Here we have 9 films with (110) faces. For each one, the ionisation energy, electron affinity and band gap were calculated with SCAN in VASP. One point on the geometry. The structures come from an earlier relaxation with PBE.

<table>
<tr><th>crystal</th><th>crystal structure</th><th>film</th><th>ionisation energy (eV)</th><th>electron affinity (eV)</th><th>band gap (eV)</th></tr>
<tr><td>NaBr(110)</td><td>rock salt</td><td>8.5 Å</td><td>6.39</td><td>2.003</td><td>4.4</td></tr>
<tr><td>AlN(110)</td><td>zinc blende</td><td>9.3 Å</td><td>5.90</td><td>2.893</td><td>3.0</td></tr>
<tr><td>SiGe(110)</td><td>zinc blende</td><td>9.9 Å, H-capped</td><td>4.76</td><td>3.380</td><td>1.4</td></tr>
<tr><td>MgGeP2(110)</td><td>I-42d</td><td>8.2 Å</td><td>5.65</td><td>4.451</td><td>1.2</td></tr>
<tr><td>InAs(110)</td><td>zinc blende</td><td>8.8 Å</td><td>5.10</td><td>4.132</td><td>1.0</td></tr>
<tr><td>BP(110)</td><td>zinc blende</td><td>9.6 Å</td><td>5.85</td><td>5.060</td><td>0.8</td></tr>
<tr><td>Sn4PbTe5(110)</td><td>I4/mmm</td><td>9.7 Å</td><td>4.30</td><td>3.896</td><td>0.4</td></tr>
<tr><td>HgTe(110)</td><td>zinc blende</td><td>11.8 Å</td><td>5.02</td><td>4.696</td><td>0.3</td></tr>
<tr><td>PbSe(110)</td><td>rock salt</td><td>11.0 Å</td><td>4.66</td><td>4.399</td><td>0.3</td></tr>
</table>

Put the band gap next to the ionisation energy. Where the band gap is larger, the ionisation energy is mostly higher as well. Not every pair follows this. For SiGe(110), the band gap is 1.4 eV, above the 0.8 eV of BP(110). But the ionisation energy of SiGe(110) is 4.76 eV, which is lower than the 5.85 eV of BP(110). In the table, NaBr(110) has the highest ionisation energy. That value is 6.39 eV. At the other end sits Sn4PbTe5(110), with 4.30 eV.